This table covers 9 films with (110) faces. For each crystal it gives the work function and density of states near the Fermi level. The values come from calculations with PW91, run in Quantum ESPRESSO. The crystal structures had been relaxed beforehand with a different method, PBE.

| crystal | crystal structure | film | work function (eV) | DOS within 0.2 eV of the Fermi level (states/eV per atom) |
|---|---|---|---|---|
| TiTa(110) | CsCl type | 11.6 Å | 4.562 | 1.83 |
| AlAgRhRu(110) | F-43m | 8.7 Å | 4.699 | 1.44 |
| Ta(110) | bcc | 7.0 Å | 4.800 | 1.36 |
| Nb3W(110) | Fm-3m | 9.2 Å | 4.529 | 1.07 |
| Zr3Te2S(110) | – | 8 Å, Te at the surface | 3.943 | 0.84 |
| ZrS(110) | – | 8 Å, S at the surface | 3.046 | 0.56 |
| InP(110) | – | 10 Å, In at the surface | 4.665 | 0.52 |
| MgPb(110) | P4/mmm | 15.7 Å | 3.818 | 0.48 |
| HfN(110) | rock salt | 9.6 Å | 3.675 | 0.44 |

- Crystals with a larger work function mostly have a higher density of states near the Fermi level as well.
- Ta(110) and TiTa(110) form an exception. Ta(110) has the larger work function of the two, with 4.800 eV against 4.562 eV. Its density of states near the Fermi level, however, is lower, with 1.36 states/eV per atom against 1.83 states/eV per atom.
- Likewise, InP(110) has a larger work function than Nb3W(110), with 4.665 eV against 4.529 eV. Despite this, the density of states near the Fermi level of InP(110) is lower than that of Nb3W(110), with 0.52 states/eV per atom against 1.07 states/eV per atom.
- In work function, AlAgRhRu(110) and InP(110) hardly differ (4.699 eV and 4.665 eV). In density of states near the Fermi level they differ clearly (1.44 states/eV per atom and 0.52 states/eV per atom).
- No crystal in the table has a work function above that of Ta(110), which is 4.800 eV. None has a work function below that of ZrS(110), which is 3.046 eV.